This table contains calculated values of basal-plane product of resistivity and mean free path, volume per atom and basal-plane Drude plasma energy for 8 crystals of space group I4mm. The calculations used PBEsol and were carried out in VASP 6.6.1.

| crystal | basal-plane product of resistivity and mean free path (×10⁻¹⁶ Ω m²) | volume per atom (Å³) | basal-plane Drude plasma energy (eV) |
|---|---|---|---|
| HfTaNbSi3 | 10.7 | 17.201 | 4.771 |
| CdRhGe3 | 10.7 | 18.180 | 6.234 |
| Cu2Au2BiSb | 9.5 | 18.882 | 7.232 |
| NiCu2AuSn2 | 8.7 | 16.103 | 7.032 |
| NbWMo | 8.2 | 16.108 | 7.476 |
| ZrHfCrN3 | 7.6 | 10.842 | 7.007 |
| FeCoNi | 5.7 | 10.646 | 6.171 |
| CoNiRu | 4.5 | 11.359 | 6.508 |

- Volume per atom ranges from 10.646 Å³ for FeCoNi to 18.882 Å³ for Cu2Au2BiSb.
- The data show a tendency for a larger volume per atom to go with a larger basal-plane product of resistivity and mean free path.
- The tendency does not hold for Cu2Au2BiSb compared with HfTaNbSi3. Although the volume per atom of Cu2Au2BiSb is larger (18.882 Å³ against 17.201 Å³), its basal-plane product of resistivity and mean free path, 9.5 ×10⁻¹⁶ Ω m², is smaller than the 10.7 ×10⁻¹⁶ Ω m² of HfTaNbSi3.
- Splitting the table into the 3 crystals that contain nickel and the remainder gives mean volumes per atom of 12.703 Å³ and 16.243 Å³, respectively.